# Computed Debye temperature, estimated Vickers hardness and density for crystals that contain gallium

For 13 crystals that contain gallium, the Debye temperature, estimated Vickers hardness and density were calculated with PET-MAD-S 1.6. The calculations were performed with UPET 0.3.1, and the results are collected in the table.

```
crystal             elastic Debye temperature (K)  estimated Vickers hardness (GPa)  density (g/cm³)
GaAlN2 (P-4m2)                              753.4                                18              4.7
Al3Ga3PN5 (P3m1)                            629.6                                13              4.5
Al3GaIn2P6 (Cm)                             397.6                                 6              3.5
GaAlAs2 (Pmn2_1)                            348.0                                 6              4.5
Ga2In4As3N3 (Cm)                            311.1                                 6              6.1
AlGaIn3P5 (Cm)                              342.4                                 6              4.2
Ga5In2As7 (Cm)                              293.9                                 5              5.4
Al2GaSbAs2 (I-4m2)                          319.6                                 5              4.4
Ga3InSb2P2 (R3m)                            285.8                                 5              5.0
Al2GaIn2As5 (R3m)                           295.0                                 5              4.8
Ga3In4As7 (C2)                              268.4                                 5              5.5
Ga3InSb4 (P-4m2)                            229.8                                 4              5.5
GaIn2SbAs2 (P3m1)                           232.1                                 4              5.5
```

The density is highest for Ga2In4As3N3 (6.1 g/cm³) and lowest for Al3GaIn2P6 (3.5 g/cm³). In general, a higher density is accompanied by a lower Debye temperature. Counter to this tendency, the Debye temperature of GaAlN2 (753.4 K) is higher than that of AlGaIn3P5 (342.4 K), even though the density of GaAlN2 is higher (4.7 g/cm³ vs 4.2 g/cm³). A mean density of 4.4 g/cm³ is obtained for the 7 crystals that contain aluminium, compared with 5.5 g/cm³ for the rest.